Computed values for crystals that contain boron: mean nearest-neighbour distance, maximum zone-centre phonon frequency without LO shift and minimum optical phonon frequency

Calculations with LDA in Quantum ESPRESSO give the mean nearest-neighbour distance, maximum zone-centre phonon frequency without LO shift and minimum optical phonon frequency of the 7 crystals that contain boron listed in the table below.

| crystal | mean nearest-neighbour distance (Å) | max. phonon at Γ, no LO shift (cm⁻¹) | min. optical phonon at Γ (cm⁻¹) |
|---|---|---|---|
| In3BN4 (P3m1) | 1.911 | 1176.79 | −272 |
| GaBSbP (P3m1) | 2.131 | 678.31 | 75 |
| GaBP2 (P-4m2) | 2.088 | 684.01 | 165 |
| BP (wurtzite) | 1.940 | 817.29 | 213 |
| B2AsN (P-4m2) | 1.760 | 849.87 | 312 |
| AlBN2 (P-4m2) | 1.681 | 952.20 | 431 |
| BN (wurtzite) | 1.549 | 1133.81 | 475 |

On the whole, the minimum optical phonon frequency is lower where the mean nearest-neighbour distance is larger. This is a tendency, not a strict law. The tendency does not hold for GaBP2 and In3BN4. Here the crystal with the larger mean nearest-neighbour distance, GaBP2 (2.088 Å against 1.911 Å), has the higher minimum optical phonon frequency: 165 cm⁻¹ against −272 cm⁻¹. Of all the crystals in the table, GaBSbP has the largest mean nearest-neighbour distance, 2.131 Å, and BN the smallest, 1.549 Å. A minus sign in front of a phonon frequency in this table marks it as imaginary, and an imaginary frequency shows that this form of the structure is not stable.